The table covers 6 crystals of space group P-6m2. For each one it lists the degree of spin polarisation near the Fermi level, Fermi velocity and maximum atomic spin moment, as calculated in SIESTA 5.4.2 with LDA. The structures used here had already been relaxed with another method, PBEsol.

<table>
<tr><th>crystal</th><th>degree of spin polarisation (%)</th><th>mean Fermi velocity (×10⁵ m/s)</th><th>max. spin moment of an atom (μB)</th></tr>
<tr><td>CoNiRu2</td><td>7.45</td><td>3.3</td><td>0.8</td></tr>
<tr><td>CoIrRu2</td><td>3.85</td><td>4.3</td><td>1.0</td></tr>
<tr><td>CoRu2Mo</td><td>2.50</td><td>3.5</td><td>1.0</td></tr>
<tr><td>HfCrN2</td><td>35.10</td><td>2.7</td><td>1.7</td></tr>
<tr><td>FeCo2Ni</td><td>36.46</td><td>2.2</td><td>2.0</td></tr>
<tr><td>FeCo2Pd</td><td>64.39</td><td>2.3</td><td>2.4</td></tr>
</table>

A higher degree of spin polarisation near the Fermi level usually goes with a larger maximum atomic spin moment in this table. This is a tendency, and it has exceptions. A counterexample is CoNiRu2, which has a higher degree of spin polarisation near the Fermi level than CoRu2Mo (7.45 % against 2.50 %) and still a maximum atomic spin moment that is smaller (0.8 μB against 1.0 μB). If we sort the table by maximum atomic spin moment, FeCo2Pd comes out on top with 2.4 μB and CoNiRu2 at the bottom with 0.8 μB. The 3 crystals that contain ruthenium have a mean maximum atomic spin moment of 0.9 μB. For the others the mean is 2.0 μB.